On the maximum shift of a host atom and defect formation energy of point defects in crystals that contain tungsten

We calculated the maximum shift of a host atom and defect formation energy of 9 point defects in crystals that contain tungsten with PET-OMAD-S in UPET. The table reports the results.

| crystal | crystal structure | defect | max. shift of a host atom (Å) | defect formation energy (eV) |
|---|---|---|---|---|
| W2SnSe2S4 | – | W vacancy (next to 3 S and 3 Se), sheet, cell of 26 atoms | 0.7 | 4.7 |
| WN | P6_3/mmc | N interstitial, cell of 33 atoms | 0.7 | 4.6 |
| ReW3 | Pm-3n | W vacancy, cell of 31 atoms | 0.1 | 3.4 |
| Ti2TaWN2 | P4mm | Ti vacancy (site 1 of 2), cell of 23 atoms | 0.1 | 2.7 |
| WC | WC type | B interstitial, −1.5% biaxial strain in the (0001) plane, cell of 37 atoms | 0.1 | 2.1 |
| NbW4 | I4/mmm | W vacancy (next to 4 Nb and 4 W), cell of 24 atoms | 0.1 | 3.3 |
| Ta3WMo2 | Amm2 | W-on-Ta antisite (next to 4 Mo, 6 Ta and 4 W), cell of 24 atoms | 0.0 | 0.1 |
| PtIrW2 | Pmm2 | Pt-on-W antisite (site 2 of 2), cell of 32 atoms | 0.0 | 0.2 |
| NbW2 | I4/mmm | W-on-Nb antisite, −1.6% biaxial strain in the (001) plane, cell of 27 atoms | 0.0 | 0.1 |

The maximum shift of a host atom broadly follows the defect formation energy. All defects considered here carry no charge. Their energies are given for exchange of atoms with the pure elements.